## Crystals that contain tin, calculated density and volume per atom

This page collects calculated density and volume per atom for 11 crystals that contain tin. The calculations used MACE-MPA-0 in MACE. The mean atomic mass follows directly from each formula.

```
crystal               mean atomic mass (u)  density (g/cm³)  volume per atom (Å³)
CoCu2AuSn4 (P2/m)                   107.23            8.972                 19.85
TaCo2Sn (Heusler)                   104.38           12.126                 14.29
CuPd5Sn2 (Pmm2)                     104.13           10.707                 16.15
Ru2SiSn (P2_1)                       87.23            9.367                 15.46
Ni6Cu2AuSn3 (Immm)                   86.03           10.313                 13.85
Ge3Sn2Se5 (C2/m)                     85.02            5.748                 24.56
Ba2Hf4SnPbO12 (Pmm2)                 75.33            8.474                 14.76
Ni3Sn (Cu3Au type)                   73.70            9.491                 12.89
Sr2TiSnO6 (I4/m)                     43.78            5.627                 12.92
SiGe2SnO8 (C2/m)                     35.00            5.861                  9.92
ZrSi2SnSO7 (Cm)                      34.18            4.322                 13.13
```

Ge3Sn2Se5 has the largest volume per atom here (24.56 Å³). SiGe2SnO8 has the smallest (9.92 Å³). Where the volume per atom is larger, the mean atomic mass is usually higher too. Compare Ge3Sn2Se5 (volume per atom 24.56 Å³, mean atomic mass 85.02 u) with TaCo2Sn (volume per atom 14.29 Å³, mean atomic mass 104.38 u). Here the crystal with the larger volume per atom has the lower mean atomic mass. The tendency also fails for Ba2Hf4SnPbO12 and Ni6Cu2AuSn3. Ba2Hf4SnPbO12 has a larger volume per atom than Ni6Cu2AuSn3 (14.76 Å³ vs. 13.85 Å³). Its mean atomic mass, however, is lower than that of Ni6Cu2AuSn3 (75.33 u vs. 86.03 u). Ni3Sn and ZrSi2SnSO7 have nearly the same volume per atom, 12.89 Å³ and 13.13 Å³. Their mean atomic mass differs clearly: 73.70 u against 34.18 u.